With r2SCAN in GPAW, the band gaps were calculated for 11 crystals that contain cadmium. The results are listed in the table. For the structures, an earlier relaxation with PBE was used. The mean atomic mass was not calculated here. It is given by the chemical formula alone.

```
crystal     structure  band gap (eV)  mean atomic mass (u)
Ti2Cd          I4/mmm          0.000                  69.4
Ti4ZnCd          Cmmm          0.000                  61.5
ZnCd3O4         P-43m          0.170                  58.3
MgZn2CdO4        P3m1          0.803                  41.4
Cd3TeSeS           Cm          0.858                  96.0
Cd4Te3Se        P-43m          0.938                 113.9
MnCdTe2           R3m          0.997                 105.6
ZnCdTe2          P3m1          1.124                 108.2
ZnCdGeSnO6         R3          1.872                  46.5
Zn3CdS4          P3m1          1.994                  54.6
ZrHfCd2O6          R3          2.847                  59.1
```

The band gap and the mean atomic mass are not related in any clear way here.